The table below lists the electron affinity, ionisation energy and band gap of 11 films with (110) faces, calculated with r2SCAN in VASP.

```
crystal          crystal structure             film  electron affinity (eV)  ionisation energy (eV)  band gap (eV)
TiO2(110)                 P4_2/mnm            9.7 Å                     6.0                    7.72          1.750
BAs(110)               zinc blende            8.5 Å                     4.7                    5.41          0.701
InCuTe2(110)                 I-42d            6.7 Å                     4.4                    4.99          0.641
ThBaTe4(110)                  C2/m            5.7 Å                     4.0                    5.35          1.371
MgPb2Te2Se(110)               I4mm           12.6 Å                     3.7                    4.62          0.922
Ge(110)                       Ia-3  4.9 Å, H-capped                     3.3                    5.01          1.709
Si3Sn(110)                    C2/m  7.7 Å, H-capped                     3.2                    5.14          1.894
Cs2YAgF6(110)                Fm-3m           10.0 Å                     3.0                    5.95          3.003
CuI(110)               zinc blende           19.0 Å                     2.9                    4.81          1.875
ThSiO4(110)               I4_1/amd            5.0 Å                     2.7                    7.09          4.380
C(110)                     diamond  3.8 Å, H-capped                     0.7                    3.91          3.208
```

Among these crystals, InCuTe2(110) has the smallest band gap (0.641 eV) and ThSiO4(110) the largest (4.380 eV). Where the band gap is larger, the electron affinity is usually smaller. Not every pair follows this. For TiO2(110) and MgPb2Te2Se(110) the band gap is 1.750 eV and 0.922 eV, and the electron affinity is 6.0 eV and 3.7 eV, so TiO2(110) has the larger band gap but the larger electron affinity. Take the 3 crystals that contain tellurium. Their mean band gap is 0.978 eV, against 2.315 eV for the others.